The table below lists the density of states near the Fermi level and maximum atomic spin moment of 8 crystals that contain manganese, as calculated with PBE in SIESTA. Before these calculations, the structures were relaxed with PBEsol. Note the difference in kind: the mean atomic mass comes from the formula, not from the calculations.

| crystal | mean atomic mass (u) | DOS within 0.2 eV of the Fermi level (states/eV per atom) | max. spin moment of an atom (μB) |
|---|---|---|---|
| TaMn3Zn4 (Cmmm) | 75.91 | 0.63 | 3.05 |
| MnAl2Co (P4/mmm) | 41.96 | 0.45 | 2.26 |
| Mn3Co5 (P3m1) | 57.43 | 1.37 | 1.45 |
| Mn3Ga (Cmcm) | 58.63 | 0.88 | 2.33 |
| Mn3Ga2Co3N2 (Pmmm) | 50.91 | 0.94 | 1.37 |
| Y2MnCoO6 (P-6m2) | 38.77 | 0.43 | 3.60 |
| CaMn2P2 (P-3m1) | 42.38 | 0.62 | 1.83 |
| MnCuTeSe (R3m) | 81.26 | 0.25 | 3.92 |

- No crystal in the table exceeds MnCuTeSe in maximum atomic spin moment, which reaches 3.92 μB there, and none falls below Mn3Ga2Co3N2, at 1.37 μB.
- By and large, the maximum atomic spin moment falls as the density of states near the Fermi level rises in this table, so that a higher density of states near the Fermi level usually means a smaller maximum atomic spin moment.
- An exception is TaMn3Zn4: its density of states near the Fermi level is higher than that of MnAl2Co (0.63 states/eV per atom against 0.45 states/eV per atom), yet its maximum atomic spin moment is larger (3.05 μB against 2.26 μB).
- Although TaMn3Zn4 and CaMn2P2 are almost alike in density of states near the Fermi level (0.63 states/eV per atom against 0.62 states/eV per atom), they are clearly apart in maximum atomic spin moment, with 3.05 μB and 1.83 μB.